Results for crystals that contain gallium: formation energy, density of states near the Fermi level, density and Fermi velocity

Listed below are 7 crystals that contain gallium with their formation energy, density of states near the Fermi level, density and Fermi velocity. All values were calculated with PBEsol in VASP.

<table>
<tr><th>crystal</th><th>structure</th><th>formation energy (eV/atom)</th><th>DOS within 0.2 eV of the Fermi level (states/eV per atom)</th><th>density (g/cm³)</th><th>mean Fermi velocity (×10⁵ m/s)</th></tr>
<tr><td>GaHg3</td><td>I4/mmm</td><td>0.04</td><td>0.3</td><td>12.4</td><td>11.826</td></tr>
<tr><td>GaRu3</td><td>Cu3Au type</td><td>0.16</td><td>1.5</td><td>11.4</td><td>2.781</td></tr>
<tr><td>TiGaAgRu</td><td>I-4m2</td><td>-0.24</td><td>0.6</td><td>9.2</td><td>3.714</td></tr>
<tr><td>Zr2GaBi</td><td>Amm2</td><td>-0.42</td><td>0.4</td><td>8.9</td><td>3.654</td></tr>
<tr><td>ZrZn2Ga</td><td>P4/mmm</td><td>-0.46</td><td>0.3</td><td>7.5</td><td>6.312</td></tr>
<tr><td>GaCuSeO</td><td>R3m</td><td>-0.62</td><td>0.4</td><td>5.9</td><td>3.047</td></tr>
<tr><td>ScGaAs2</td><td>R-3m</td><td>-0.54</td><td>0.4</td><td>5.6</td><td>5.132</td></tr>
</table>

A tendency can be seen for the formation energy to be higher where the density is higher. An exception is seen with GaHg3 and GaRu3: GaHg3 has the higher density (12.4 g/cm³ against 11.4 g/cm³), yet its formation energy (0.04 eV/atom) is lower than that of GaRu3 (0.16 eV/atom). Of all crystals listed, GaHg3 has the highest density, at 12.4 g/cm³, and ScGaAs2 the lowest, at 5.6 g/cm³.